Computed net spin moment per atom and density of states near the Fermi level for films with (110) faces that contain copper

Using PBEsol as implemented in the unnamed plane-wave code, we computed the net spin moment per atom and density of states near the Fermi level of 8 films with (110) faces that contain copper. The table below summarizes these values.

```
crystal	crystal structure	film	net moment per atom (μB)	DOS within 0.2 eV of the Fermi level (states/eV per atom)
Al2CoCu(110)	P4/mmm	4.0 Å	0.1	0.69
Al6Co5Ni4Cu5(110)	–	10 Å, Ni at the surface	0.3	0.87
AlCoCu(110)	I4mm	6.0 Å	0.3	1.04
Ti3CuAu2(110)	–	7 Å, Cu at the surface	0.4	1.12
CoCu2(110)	I4/mmm	3.5 Å	0.6	0.72
CoCuPt2(110)	Pmmm	4.3 Å	0.7	1.13
CoNiCu(110)	I4mm	7.0 Å	0.8	1.09
Mn2FeCuPd2Si2(110)	–	8 Å, Cu at the surface	1.1	0.50
```

The net spin moment per atom ranges from 0.1 μB for Al2CoCu(110) up to 1.1 μB for Mn2FeCuPd2Si2(110). The data give no clear sign that the density of states near the Fermi level depends on the net spin moment per atom in this set.